Below are mean nearest-neighbour distance and density for 13 crystals of space group R-3m. The values were computed with MACE-MPA-0, using MACE. Unlike the other values, the mean atomic mass is not computed. It is derived from the formula.

```
crystal,mean nearest-neighbour distance (Å),density (g/cm³),mean atomic mass (u)
Y4CdAgHg2,3.173,7.929,122.1
Sn5Te4Se,3.149,6.213,118.3
ZrHfSe4,2.710,7.368,97.6
Ni3Pt,2.512,12.378,92.8
Re3O4,2.039,14.147,88.9
Ni3Pd2,2.559,9.986,77.8
MnSe,2.718,5.536,67.0
Ba2Ga2HgO6,2.018,5.965,64.6
TiNbCo4,2.491,8.257,62.8
Ba3P2O8,1.827,5.050,46.3
Sc3InFe2S8,2.412,3.484,44.1
Sc5Al2N7,2.185,4.199,26.9
MgTi4O8,2.016,3.783,26.4
```

The table shows a tendency toward a larger mean nearest-neighbour distance in crystals with a higher mean atomic mass. The tendency does not hold for Ni3Pt and MnSe. Although the mean atomic mass of Ni3Pt (92.8 u) is higher than that of MnSe (67.0 u), its mean nearest-neighbour distance (2.512 Å) is smaller than that of MnSe (2.718 Å).